Volume per atom and formation energy for a set of crystals of space group Cmcm

For 10 crystals of space group Cmcm, the volume per atom and formation energy were calculated with SevenNet-0, using SevenNet 0.13.0, and are collected in the table below.

```
crystal   volume per atom (Å³)  formation energy (eV/atom)
Ag2S                     22.13                       -0.06
Ir2W                     14.88                       -0.41
TiWB3                     9.52                       -0.68
TiCrB3                    8.65                       -0.68
TiMoB3                    9.46                       -0.75
BaFe2S3                  20.13                       -1.03
CaPtO3                   11.84                       -1.61
ScBiSeO2                 17.18                       -1.96
MgTi2O5                  11.70                       -3.04
BaSrZrO4                 16.76                       -3.08
```

Sorting the crystals by formation energy leaves the volume per atom without any clear order, so the two appear unrelated in this set. Along the series TiCrB3 -0.68 eV/atom, TiMoB3 -0.75 eV/atom, TiWB3 -0.68 eV/atom, where one element moves down its group, the formation energy does not change in one direction throughout. With -0.06 eV/atom, the formation energy of Ag2S is the highest in the table. The formation energy of BaSrZrO4, -3.08 eV/atom, is the lowest. Averaged over the 4 crystals that contain oxygen, the formation energy comes to -2.42 eV/atom, compared with -0.60 eV/atom for the rest.